Crystals that contain tellurium: net spin moments per atom

This table covers 11 crystals that contain tellurium. Their net spin moments per atom were calculated in CP2K at the LDA level. Geometries were relaxed with rev-vdW-DF2 before the runs reported here. No calculation is needed for the mean atomic mass, which the formula fixes.

\begin{tabular}{lrrr}
\hline
crystal & structure & net moment per atom (μB) & mean atomic mass (u) \\
\hline
MnBi2Te4 & R-3m & 0.714 & 140.47 \\
MnBi2Te2Se2 & R3m & 0.714 & 126.58 \\
Mo2GeSnTe6 & R3 & 0.000 & 114.88 \\
MnBi2Te2S2 & R3m & 0.714 & 113.17 \\
VGe2SbTe5 & P3m1 & 0.229 & 106.22 \\
CrTe2 & Pa-3 & 0.865 & 102.40 \\
CrTe2 & P-3m1 & 0.811 & 102.40 \\
FeTe & Cmme & 0.000 & 91.72 \\
FeTe & P4/nmm & 1.153 & 91.72 \\
Fe2TeSe & P4mm & 1.073 & 79.57 \\
TiMoTe2S2 & P-6m2 & 0.031 & 77.19 \\
\hline
\end{tabular}

For these crystals, knowing the mean atomic mass says little about the net spin moment per atom. With almost equal mean atomic masses, 114.88 u for Mo2GeSnTe6 and 113.17 u for MnBi2Te2S2, the two still differ clearly in net spin moment per atom: 0.000 μB against 0.714 μB.